The following 13 crystals that contain caesium were calculated with PBEsol in VASP, and the table reports their Poisson's ratio, elastic constant C13 and mean nearest-neighbour distance.

| crystal | Poisson's ratio | C13 (GPa) | mean nearest-neighbour distance (Å) |
|---|---|---|---|
| Cs2MgS2O6 (R-3m) | 0.1966 | 14.6 | 1.87 |
| CsZn4AsP2 (P4/mmm) | 0.2425 | 21.3 | 2.58 |
| CsBrO3 (R3m) | 0.2552 | 9.9 | 1.98 |
| CsYTe2 (R-3m) | 0.2565 | 19.8 | 3.24 |
| CsNa2 (P6_3/mmc) | 0.2590 | 2.6 | 4.05 |
| CsSr2AsI2 (P-6m2) | 0.2644 | 12.5 | 3.35 |
| Cs2ScAgCl6 (P4/mmm) | 0.2647 | 11.1 | 2.69 |
| CsGeBrCl2 (P4/mmm) | 0.2719 | 10.4 | 2.85 |
| Cs3AgO (P6_3/mmc) | 0.2847 | 1.7 | 3.02 |
| CsSr2AsCl2 (P-6m2) | 0.2847 | 12.3 | 3.17 |
| Cs2Cd2Br3F3 (R-3m) | 0.2926 | 26.4 | 2.68 |
| Cs2Cd2I3Br3 (R-3m) | 0.3028 | 18.9 | 3.07 |
| CsNbO3 (P4mm) | 0.3045 | 46.0 | 2.10 |

In this set of crystals, the elastic constant C13 shows no clear dependence on the Poisson's ratio. Although their Poisson's ratios are almost equal, at 0.3028 and 0.3045, Cs2Cd2I3Br3 and CsNbO3 differ markedly in elastic constant C13: 18.9 GPa against 46.0 GPa. The Poisson's ratio is highest for CsNbO3 and lowest for Cs2MgS2O6, with values of 0.3045 and 0.1966 respectively.

These results do not indicate whether every crystal listed can be made. Some of them exist only on paper.